## Surface energy, net spin moment per atom and work function across films with (100) faces

This covers 6 films with (100) faces. The surface energy, net spin moment per atom and work function in the table were all obtained from PBEsol calculations in Quantum ESPRESSO.

```
crystal         crystal structure   film  surface energy (J/m²)  net moment per atom (μB)  work function (eV)
FeNi(100)                  P4/nmm  7.3 Å                  2.825                      1.67                 4.3
MnCuAs(100)                P4/nmm  5.3 Å                  1.172                      1.16                 4.5
LaCoCuGe2(100)              I-4m2  8.3 Å                  1.392                      0.05                 3.7
VGeO4(100)                   Cmmm  9.5 Å                  1.089                      0.13                 6.4
MnGaNi2(100)               I4/mmm  3.7 Å                  2.057                      1.12                 4.4
TiVO4(100)                  I-4m2  7.5 Å                  0.562                      0.12                 4.6
```

As a rule, a higher surface energy goes along with a smaller work function in this table, though it doesn't hold for every pair. FeNi(100) doesn't fit that tendency. Its surface energy is higher than that of LaCoCuGe2(100) (2.825 J/m² against 1.392 J/m²), yet its work function is larger (4.3 eV against 3.7 eV). At the top end for surface energy is FeNi(100) with 2.825 J/m². At the bottom is TiVO4(100) with 0.562 J/m².